## Calculated ionisation energy, electron affinity and minimum direct gap of sheets that contain selenium

The table below lists the ionisation energy, electron affinity and minimum direct gap of 7 sheets that contain selenium, all calculated with PBEsol in Quantum ESPRESSO. The structures entering these calculations come from an earlier relaxation with PBE+D3(BJ).

| crystal | form | ionisation energy (eV) | electron affinity (eV) | minimum direct gap (eV) |
|---|---|---|---|---|
| TiSeS | single layer | 6.2 | 5.8 | 0.8 |
| ZrHf3Se4S4 | 2 layers | 5.7 | 5.2 | 0.6 |
| PtSnSe4 | 2 layers | 5.4 | 4.8 | 0.7 |
| As2Se3 | 3 layers | 5.1 | 4.8 | 0.4 |
| PtSe2 | single layer | 5.7 | 4.4 | 1.5 |
| MoSe2 | turned 180°, Se over Se | 5.3 | 3.9 | 1.6 |
| WSe2 | 2 layers | 5.0 | 3.7 | 1.6 |

If you plot the electron affinity against the minimum direct gap, most points follow a falling trend, so a larger minimum direct gap usually means a smaller electron affinity. Not every pair follows the trend. Compare TiSeS and As2Se3: the minimum direct gap is 0.8 eV for TiSeS and 0.4 eV for As2Se3, while the electron affinity is 5.8 eV and 4.8 eV, so here the electron affinity is larger for the crystal whose minimum direct gap is larger.